Values of band gaps for 7 crystals that contain sodium are given below. They were computed with VASP using LAK. Structure relaxation was carried out with PBEsol prior to the calculations reported here. The mean atomic mass is not a calculated result. It follows from the chemical formula.

| crystal | structure | band gap (eV) | mean atomic mass (u) |
|---|---|---|---|
| NaC | I4_1/acd | 3.710 | 18 |
| KNa3Cl4 | Pm-3m | 5.666 | 31 |
| NaNbO3 | Amm2 | 2.648 | 33 |
| NaWO3 | cubic perovskite | 0.000 | 51 |
| NaNiSe2 | C2/c | 0.000 | 60 |
| NaTaS3 | Amm2 | 0.225 | 60 |
| NaRhGe3 | I4mm | 0.000 | 69 |

A larger band gap mostly goes with a lower mean atomic mass. NaTaS3 and NaWO3 do not follow this tendency. The band gap of NaTaS3 is larger (0.225 eV vs. 0.000 eV), yet its mean atomic mass is higher than that of NaWO3 (60 u vs. 51 u).